This entry collects work function and density of states near the Fermi level for 8 films that contain silver. The values come from PBE+D3(BJ) calculations carried out in CP2K. The geometries come from an earlier relaxation with PBEsol.

```
crystal            crystal structure                    film  work function (eV)  DOS within 0.2 eV of the Fermi level (states/eV per atom)
CuAgO4(110)                     Imma                   8.1 Å                 7.0                                                      0.892
AgO(101)                           –   8 Å, O at the surface                 5.7                                                      0.567
AlAg(11-20)                     R-3m                  10.2 Å                 4.3                                                      0.379
Al5Cu3Ag2(010)                  C2/m                   6.2 Å                 4.6                                                      0.373
Ag3SeO2(101)                       –  8 Å, Se at the surface                 5.2                                                      0.373
Cu2AgAuSn2(100)                 I4mm                   8.2 Å                 4.4                                                      0.372
LiCdAg2(110)                  P4/mmm                   6.8 Å                 3.9                                                      0.372
Li4Ag2PbBi(11-20)                R3m                   4.7 Å                 3.8                                                      0.358
```

In terms of work function, CuAgO4(110) comes top with 7.0 eV and Li4Ag2PbBi(11-20) bottom with 3.8 eV. The density of states near the Fermi level and the work function tend to go up and down together across the table. Al5Cu3Ag2(010) and AlAg(11-20) run against this trend. The work function of Al5Cu3Ag2(010) is larger (4.6 eV versus 4.3 eV), while its density of states near the Fermi level is lower (0.373 states/eV per atom versus 0.379 states/eV per atom). The 3 crystals that contain oxygen have a mean work function of 6.0 eV. For the remainder the mean is 4.2 eV.